A look at density, formation energy and lattice parameter a in crystals of the WC type that contain platinum

For 6 crystals of the WC type that contain platinum, the density, formation energy and lattice parameter a shown below come from calculations with PET-OMat-S, run in UPET. Mean atomic mass comes straight from the formula rather than from the calculations.

| crystal | density (g/cm³) | formation energy (eV/atom) | mean atomic mass (u) | a (Å) |
|---|---|---|---|---|
| PtIr | 21.3 | 0.1576 | 193.7 | 2.7656 |
| PtRu | 16.7 | 0.1140 | 148.1 | 2.7624 |
| AuPt | 19.5 | 0.0363 | 196.0 | 2.8404 |
| NiPt | 15.6 | -0.0242 | 126.9 | 2.7093 |
| CoPt | 15.5 | -0.0332 | 127.0 | 2.7132 |
| AgPt | 15.3 | -0.0466 | 151.5 | 2.8144 |

Looking at formation energy alone, PtIr leads with 0.1576 eV/atom, and AgPt trails with -0.0466 eV/atom. Where the density is higher, the formation energy is mostly higher too. AuPt and PtRu go against this tendency. AuPt has the higher density (19.5 g/cm³ against 16.7 g/cm³), yet its formation energy is lower than that of PtRu: 0.0363 eV/atom compared with 0.1140 eV/atom.